Using Quantum ESPRESSO with PBE, electron affinity and ionisation energy were computed for 12 films with (110) faces, and these values make up the table below. These values were computed on structures relaxed beforehand with PBEsol.

<table>
<tr><th>crystal</th><th>crystal structure</th><th>film</th><th>electron affinity (eV)</th><th>ionisation energy (eV)</th></tr>
<tr><td>YSc2N3(110)</td><td>I4/mmm</td><td>9.3 Å</td><td>3.145</td><td>3.169</td></tr>
<tr><td>ScInN2(110)</td><td>P4/mmm</td><td>11.4 Å</td><td>3.684</td><td>3.758</td></tr>
<tr><td>ZrPtSi(110)</td><td>half-Heusler</td><td>10.7 Å</td><td>3.707</td><td>3.832</td></tr>
<tr><td>ZrCoBi(110)</td><td>half-Heusler</td><td>10.9 Å</td><td>3.836</td><td>3.977</td></tr>
<tr><td>PbSnS2(110)</td><td>P4/mmm</td><td>11.7 Å</td><td>3.134</td><td>4.170</td></tr>
<tr><td>AlN(110)</td><td>rock salt</td><td>21.5 Å</td><td>3.266</td><td>4.525</td></tr>
<tr><td>Si(110)</td><td>diamond</td><td>3.8 Å, H-capped</td><td>2.973</td><td>5.112</td></tr>
<tr><td>CdTe(110)</td><td>zinc blende</td><td>13.8 Å</td><td>3.907</td><td>5.193</td></tr>
<tr><td>Ti3Sn3Te2S10(110)</td><td>–</td><td>8 Å, Te at the surface</td><td>5.436</td><td>5.539</td></tr>
<tr><td>AlP(110)</td><td>–</td><td>12 Å, P at the surface</td><td>4.505</td><td>5.731</td></tr>
<tr><td>ZnS(110)</td><td>zinc blende</td><td>7.6 Å</td><td>3.501</td><td>6.043</td></tr>
<tr><td>MgF2(110)</td><td>rutile</td><td>16.4 Å</td><td>2.847</td><td>8.831</td></tr>
</table>

The electron affinity ranges from 2.847 eV for MgF2(110) up to 5.436 eV for Ti3Sn3Te2S10(110). Plotted against each other, electron affinity and ionisation energy would show no clear trend in this table.